### Crystals that contain tin and their computed mean nearest-neighbour distance, formation energy and density

We calculated mean nearest-neighbour distance, formation energy and density for 13 crystals that contain tin. The method was PBEsol, and the program was VASP. The mean atomic mass column is derived from the formula alone.

| crystal | structure | mean nearest-neighbour distance (Å) | mean atomic mass (u) | formation energy (eV/atom) | density (g/cm³) |
|---|---|---|---|---|---|
| ZrSi3Sn2O12 | P1 | 1.7135 | 33.6 | −2.427 | 3.769 |
| KSnO3 | P4mm | 2.1544 | 41.2 | −1.271 | 4.127 |
| CsRbSn2I6 | P4/mmm | 3.3281 | 121.7 | −1.073 | 4.338 |
| CsRbSnF6 | P-3m1 | 2.2207 | 50.1 | −2.771 | 4.614 |
| Zn2Sn3S5 | I4/mmm | 2.5021 | 64.7 | −0.423 | 5.082 |
| Mg2SnPb2S5 | R3m | 2.7478 | 74.2 | −0.850 | 5.594 |
| MgZnSn2O4 | P4/mmm | 2.3366 | 48.9 | −1.251 | 6.120 |
| CuSn3 | C2/m | 2.7799 | 104.9 | 0.058 | 7.679 |
| SnPb2TeSe2 | Immm | 3.0305 | 136.4 | −0.440 | 7.753 |
| W2SiSnO8 | Imm2 | 1.8712 | 53.5 | −1.944 | 8.353 |
| InNi9Sn2 | P-6m2 | 2.4497 | 73.4 | 0.316 | 8.960 |
| AuPd5Sn2 | Amm2 | 2.7827 | 120.8 | −0.451 | 12.492 |
| HgPt6Sn | R-3m | 2.7083 | 186.2 | −0.089 | 18.996 |

- The largest mean nearest-neighbour distance belongs to CsRbSn2I6. The smallest belongs to ZrSi3Sn2O12.
- As a tendency, a larger mean nearest-neighbour distance goes with a higher mean atomic mass.
- The tendency does not hold for AuPd5Sn2 and HgPt6Sn. AuPd5Sn2 has a larger mean nearest-neighbour distance (2.7827 Å vs. 2.7083 Å). Its mean atomic mass is nonetheless lower (120.8 u vs. 186.2 u).
- The mean nearest-neighbour distance hardly separates Mg2SnPb2S5 (2.7478 Å) from HgPt6Sn (2.7083 Å). The mean atomic mass does, at 74.2 u and 186.2 u.